Below are minimum optical phonon frequency, maximum zone-centre phonon frequency without LO shift, density and formation energy of 14 crystals that contain cadmium. We calculated them with the unnamed plane-wave code at the PBE level.

<table>
<tr><th>crystal</th><th>structure</th><th>min. optical phonon at Γ (cm⁻¹)</th><th>max. phonon at Γ, no LO shift (cm⁻¹)</th><th>density (g/cm³)</th><th>formation energy (eV/atom)</th></tr>
<tr><td>Na2CdGe</td><td>F-43m</td><td>99</td><td>184</td><td>4.3</td><td>-0.10</td></tr>
<tr><td>SrCd2P2</td><td>P-3m1</td><td>71</td><td>243</td><td>5.1</td><td>-0.62</td></tr>
<tr><td>Cd3Ni3Au2</td><td>Pmmm</td><td>56</td><td>189</td><td>11.7</td><td>0.00</td></tr>
<tr><td>HfCd2O4</td><td>Pbam</td><td>50</td><td>632</td><td>8.2</td><td>-2.02</td></tr>
<tr><td>CdSnTeSe</td><td>P3m1</td><td>42</td><td>145</td><td>5.2</td><td>-0.37</td></tr>
<tr><td>Ba4ZnCdSn2</td><td>R-3m</td><td>41</td><td>92</td><td>5.3</td><td>-0.51</td></tr>
<tr><td>MgZn2Cd3O6</td><td>P3m1</td><td>32</td><td>574</td><td>5.6</td><td>-1.36</td></tr>
<tr><td>Ba4CdHgSn2</td><td>R-3m</td><td>31</td><td>89</td><td>6.0</td><td>-0.60</td></tr>
<tr><td>Cd4SeS3</td><td>P3m1</td><td>31</td><td>278</td><td>4.8</td><td>-0.65</td></tr>
<tr><td>ZnCd4Te5</td><td>Imm2</td><td>30</td><td>163</td><td>5.5</td><td>-0.46</td></tr>
<tr><td>CdHgTeS</td><td>P3m1</td><td>22</td><td>239</td><td>6.3</td><td>-0.29</td></tr>
<tr><td>CdPb2Cl6</td><td>I4/mmm</td><td>-48</td><td>234</td><td>4.8</td><td>-1.00</td></tr>
<tr><td>Sr3Nb2CdO9</td><td>P-3m1</td><td>-159</td><td>831</td><td>5.4</td><td>-2.63</td></tr>
<tr><td>MgCd2SnO4</td><td>P4mm</td><td>-175</td><td>586</td><td>5.8</td><td>-1.24</td></tr>
</table>

The maximum zone-centre phonon frequency without LO shift does not follow the density in any obvious way. The highest density in the table belongs to Cd3Ni3Au2, at 11.7 g/cm³. The lowest belongs to Na2CdGe, at 4.3 g/cm³. PBE tends to overestimate volumes slightly. Densities from PBE are then slightly underestimated. Negative values in the phonon table stand for imaginary frequencies. An imaginary frequency means the structure is not stable in this form.